This page collects calculated density and mean nearest-neighbour distance for 11 crystals that contain selenium. The calculations used BEEF-vdW in VASP. Calculations like these do not show which crystals can be made. A few of the crystals listed exist only on paper.

| crystal | structure | density (g/cm³) | mean nearest-neighbour distance (Å) |
|---|---|---|---|
| ZrSe | NiAs type | 6.988 | 2.7697 |
| Cu2HgSnTeSeS2 | Cm | 5.772 | 2.4747 |
| Al2CuPSe2 | I-4m2 | 3.849 | 2.4177 |
| Zn2SeS | C2/m | 5.402 | 2.5534 |
| SiSe2 | C222_1 | 3.469 | 2.3126 |
| ZnSe | rock salt | 6.022 | 2.7073 |
| MgAg2SiSe4 | I-42m | 4.582 | 2.4556 |
| Au4TeSe5 | I4/m | 9.623 | 2.7835 |
| ZnCu2SnSe3S | Cm | 5.101 | 2.4093 |
| CdCu2SnSe4 | I-42m | 5.355 | 2.5245 |
| Zr3Te5Se | R3 | 5.761 | 2.8273 |

Of all entries, Au4TeSe5 has the highest density, 9.623 g/cm³. SiSe2 has the lowest one, 3.469 g/cm³. Crystals with a higher density mostly have a larger mean nearest-neighbour distance as well. The tendency does not hold for ZrSe compared with Zr3Te5Se. ZrSe has the higher density, 6.988 g/cm³ against 5.761 g/cm³. Its mean nearest-neighbour distance of 2.7697 Å is still smaller than the 2.8273 Å of Zr3Te5Se. 3 crystals in the table contain tellurium. Their mean density is 7.052 g/cm³, compared with 5.096 g/cm³ for the remaining ones.